### Results for films with (010) faces: mean nearest-neighbour distance and surface energy

We calculated the mean nearest-neighbour distance and surface energy of 7 films with (010) faces with PET-OMat-S, using UPET, and collect the values below.

```
crystal       crystal structure    film  mean nearest-neighbour distance (Å)  surface energy (J/m²)
Ir5Ru(010)                 C2/m   8.1 Å                               2.6179                   2.86
W3Mo2(010)                 Fmmm   4.4 Å                               2.5880                   2.88
TiSi2(010)                 Fddd  10.2 Å                               2.5255                   1.85
FeNi(010)                  Cmmm   5.4 Å                               2.4781                   2.38
Fe3Co(010)                 Cmmm   5.9 Å                               2.4291                   2.44
Al4AsP3(010)                 Cm   5.9 Å                               2.3651                   0.87
HfVO4(010)                 Cmmm   9.9 Å                               1.9617                   0.88
```

At the top of the surface energy range stands W3Mo2(010) with 2.88 J/m². At the bottom stands Al4AsP3(010) with 0.87 J/m². The table shows a tendency for the mean nearest-neighbour distance to rise along with the surface energy. Fe3Co(010) and TiSi2(010) go against this tendency. Fe3Co(010) has the higher surface energy (2.44 J/m² against 1.85 J/m²), yet its mean nearest-neighbour distance, 2.4291 Å, is smaller than that of TiSi2(010), 2.5255 Å.